# Table of calculated mean nearest-neighbour distance, effective hole mass and minimum direct gap for crystals that contain zirconium

The table lists the calculated mean nearest-neighbour distance, effective hole mass and minimum direct gap of 7 crystals that contain zirconium. All values were obtained with PBE+U in SIESTA.

| crystal | mean nearest-neighbour distance (Å) | hole mass (mₑ) | minimum direct gap (eV) |
|---|---|---|---|
| ZrHf2TiS8 (I-4) | 2.451 | 0.54 | 0.9 |
| Zr2TiPb3O9 (Amm2) | 2.113 | 0.58 | 2.7 |
| ZrTiPb2O6 (Amm2) | 2.094 | 0.58 | 2.3 |
| ZrTiPb2O6 (P4mm) | 2.076 | 0.56 | 2.8 |
| ZrTi2Pb3O9 (Cmm2) | 2.075 | 0.55 | 2.8 |
| ZrGeO4 (Cmmm) | 1.980 | 1.73 | 1.0 |
| ZrGe2S2O4 (P1) | 1.911 | 1.80 | 2.1 |

- The mean nearest-neighbour distance is largest for ZrHf2TiS8 (2.451 Å) and smallest for ZrGe2S2O4 (1.911 Å).
- Where the effective hole mass is larger, the mean nearest-neighbour distance is mostly smaller.
- This trend is not followed by Zr2TiPb3O9 and ZrTi2Pb3O9. For Zr2TiPb3O9, the effective hole mass is 0.58 mₑ and the mean nearest-neighbour distance is 2.113 Å, while for ZrTi2Pb3O9 they are 0.55 mₑ and 2.075 Å. Thus the effective hole mass of Zr2TiPb3O9 is larger, but its mean nearest-neighbour distance is larger.